**Results for point defects in crystals that contain indium: change in volume per atom and distance to the site's neighbours**

For 15 point defects in crystals that contain indium, the table gives the change in volume per atom and distance to the site's neighbours as calculated with PET-MAD-S 1.6. The calculations were run in UPET.

```json
[
  {"crystal": "Al3InAsN3", "crystal structure": "P3m1", "defect": "Zn-doped, +3% biaxial strain in the (0001) plane, cell of 32 atoms", "change in volume (%)": -1.1, "mean distance to neighbours (Å)": 2.0786},
  {"crystal": "InAgSeO", "crystal structure": "I2_12_12_1", "defect": "25% Hg", "change in volume (%)": -0.5, "mean distance to neighbours (Å)": 2.3275},
  {"crystal": "Na3InO2", "crystal structure": "Pmmm", "defect": "Pb-doped, cell of 24 atoms", "change in volume (%)": 1.3, "mean distance to neighbours (Å)": 2.4125},
  {"crystal": "GaInP2", "crystal structure": "P3m1", "defect": "12.5% Cd", "change in volume (%)": -0.1, "mean distance to neighbours (Å)": 2.5055},
  {"crystal": "Ga2In2AsP3", "crystal structure": "Pm", "defect": "25% Cd", "change in volume (%)": 2.7, "mean distance to neighbours (Å)": 2.5292},
  {"crystal": "InAs", "crystal structure": "I-4m2", "defect": "6.25% Cd, −3% biaxial strain in the (001) plane", "change in volume (%)": -0.1, "mean distance to neighbours (Å)": 2.6019},
  {"crystal": "GaInAs2", "crystal structure": "P3m1", "defect": "Sn-doped, cell of 32 atoms", "change in volume (%)": 0.3, "mean distance to neighbours (Å)": 2.6092},
  {"crystal": "AlInAsP", "crystal structure": "Pmm2", "defect": "25% Pb", "change in volume (%)": 2.1, "mean distance to neighbours (Å)": 2.6882},
  {"crystal": "In7Pd3", "crystal structure": "Im-3m", "defect": "Sn-doped, cell of 40 atoms", "change in volume (%)": 0.1, "mean distance to neighbours (Å)": 2.7574},
  {"crystal": "AlGaIn2Sb4", "crystal structure": "Pmm2", "defect": "Mg-doped, cell of 32 atoms", "change in volume (%)": -0.3, "mean distance to neighbours (Å)": 2.7720},
  {"crystal": "GaIn2Sb2As", "crystal structure": "P3m1", "defect": "Te-doped, cell of 36 atoms", "change in volume (%)": 0.4, "mean distance to neighbours (Å)": 2.8470},
  {"crystal": "ScInPdPt", "crystal structure": "F-43m", "defect": "Cd-doped, cell of 32 atoms", "change in volume (%)": -0.1, "mean distance to neighbours (Å)": 2.8536},
  {"crystal": "Sr2InPd2", "crystal structure": "C2/c", "defect": "12.5% Pb", "change in volume (%)": 0.2, "mean distance to neighbours (Å)": 2.8626},
  {"crystal": "In2Hg5Te8", "crystal structure": "I-4m2", "defect": "Tl-doped, cell of 30 atoms", "change in volume (%)": 0.8, "mean distance to neighbours (Å)": 2.8886},
  {"crystal": "GaIn3Te4", "crystal structure": "P-1", "defect": "Si-doped, cell of 32 atoms", "change in volume (%)": -1.2, "mean distance to neighbours (Å)": 2.9677}
]
```

- Looking at the distance to the site's neighbours column, Si-doped GaIn3Te4 comes out on top with 2.9677 Å and Zn-doped Al3InAsN3 at the bottom with 2.0786 Å.
- For these crystals, the distance to the site's neighbours does not follow the change in volume per atom in any clear way.
- Among the crystals, 3 contain palladium. Their mean distance to the site's neighbours is 2.8245 Å, compared with 2.6023 Å for the remaining ones.